# Films with (110) faces that contain aluminium, with calculated work function and density of states near the Fermi level

Each row holds one of 10 films with (110) faces that contain aluminium. The columns give the work function and density of states near the Fermi level, calculated with LDA in VASP 6.6.1. The crystal structures had been relaxed with PBEsol before these calculations.

```
crystal	crystal structure	film	work function (eV)	DOS within 0.2 eV of the Fermi level (states/eV per atom)
LiAl(110)	Fd-3m	8.9 Å	4.23	0.31
TiAlCo2(110)	P4/mmm	8.3 Å	4.72	0.46
TiAlNiRu(110)	P4mm	6.4 Å	4.83	0.49
AlCo(110)	CsCl type	10.0 Å	5.11	0.59
Al2RhRu(110)	P4/mmm	8.4 Å	4.98	0.65
TiAlRu2(110)	Heusler	12.8 Å	4.91	0.72
Al2GaCo3(110)	P4/mmm	8.0 Å	5.11	0.77
Al2CoRu(110)	P4/mmm	8.2 Å	5.03	1.00
HfAlPd(110)	half-Heusler	8.7 Å	4.16	1.07
AlFe(110)	CsCl type	10.3 Å	4.80	1.08
```

In this table, the work function does not follow the density of states near the Fermi level in any clear way. For the 4 crystals that contain cobalt, the work function averages 4.99 eV. For all others it averages 4.65 eV.